Calculations with r2SCAN in GPAW 26.7.0 were carried out for 17 films with (11-20) faces that contain carbon. The table gives the resulting density of states near the Fermi level, work function and surface energy.

```
crystal,crystal structure,film,DOS within 0.2 eV of the Fermi level (states/eV per atom),work function (eV),surface energy (J/m²)
TaMoC2(11-20),P-6m2,7.4 Å,0.564,4.192,3.1
HfWC(11-20),P3m1,6.2 Å,0.589,3.412,3.2
TaSi2C3(11-20),P3m1,8.5 Å,0.313,4.313,1.2
Ta2C(11-20),CdI2 type,4.6 Å,0.735,3.632,3.6
WSiC2(11-20),R3m,7.7 Å,0.364,4.582,2.0
TiCrC2(11-20),R-3m,5.9 Å,0.719,3.965,2.9
Si3C(11-20),P3m1,10.1 Å,0.104,4.638,0.6
Si3Ge2C(11-20),P3m1,5.5 Å,0.346,5.036,0.9
Si3Ge2SnC2(11-20),P3m1,5.4 Å,0.308,4.815,0.9
TaSiC2(11-20),R3m,4.8 Å,0.247,4.426,2.0
Si2GeSnC2(11-20),P3m1,7.0 Å,0.411,4.897,1.2
TiNbC2(11-20),R-3m,9.3 Å,0.352,3.790,3.6
TaAlSiC(11-20),R3m,6.1 Å,0.405,4.076,1.9
Nb2C(11-20),CdI2 type,4.7 Å,0.795,3.326,3.1
V2AsC(11-20),P6_3/mmc,4.6 Å,0.855,4.405,2.3
Y2C(11-20),R-3m,7.1 Å,0.716,2.815,1.3
NbSiC2(11-20),R3m,4.8 Å,0.233,4.224,1.9
```

In most cases, a crystal with a higher surface energy has a smaller work function. TaMoC2(11-20) and Y2C(11-20) run against this tendency. TaMoC2(11-20) has the higher surface energy of the two (3.1 J/m² against 1.3 J/m²), yet its work function is larger (4.192 eV against 2.815 eV). The 9 crystals that contain silicon have a mean surface energy of 1.4 J/m², the remaining ones a mean of 2.9 J/m².